## Point defects in crystals that contain tungsten: density of states near the Fermi level and defect formation energy

Below are the density of states near the Fermi level and defect formation energy of 6 point defects in crystals that contain tungsten. The calculations used PBE as implemented in Quantum ESPRESSO 7.5.

<table>
<tr><th>crystal</th><th>crystal structure</th><th>defect</th><th>DOS within 0.4 eV of the Fermi level (states/eV per atom)</th><th>defect formation energy (eV)</th></tr>
<tr><td>TaW</td><td>Cmmm</td><td>Ta-on-W antisite, cell of 32 atoms</td><td>0.762</td><td>0.21</td></tr>
<tr><td>RuWN2</td><td>P3m1</td><td>N vacancy (next to 1 Ru and 3 W), cell of 35 atoms</td><td>0.631</td><td>0.82</td></tr>
<tr><td>WTe2</td><td>–</td><td>Te vacancy (site 1 of 2), sheet, cell of 35 atoms</td><td>0.255</td><td>1.84</td></tr>
<tr><td>W2B</td><td>I4/mcm</td><td>W vacancy, −2% biaxial strain in the (001) plane, cell of 23 atoms</td><td>0.472</td><td>2.31</td></tr>
<tr><td>TiWN2</td><td>Cm</td><td>W-on-Ti antisite (site 2 of 2), cell of 24 atoms</td><td>0.208</td><td>2.52</td></tr>
<tr><td>Nb2WCN2</td><td>P3m1</td><td>N vacancy (next to 3 Nb and 3 W), cell of 23 atoms</td><td>0.395</td><td>4.02</td></tr>
</table>

The defect formation energy and the density of states near the Fermi level tend to move in opposite directions: a higher defect formation energy usually comes with a lower density of states near the Fermi level. The W vacancy in W2B and the Te vacancy in WTe2 go against this tendency. The W vacancy in W2B has the higher defect formation energy (2.31 eV against 1.84 eV), yet its density of states near the Fermi level is higher: 0.472 states/eV per atom against 0.255 states/eV per atom. The N vacancy in Nb2WCN2 has the highest defect formation energy in the table, 4.02 eV, and the Ta-on-W antisite in TaW has the lowest defect formation energy, 0.21 eV.

Each defect is neutral, and its energy is taken relative to the pure elements, with which atoms are exchanged.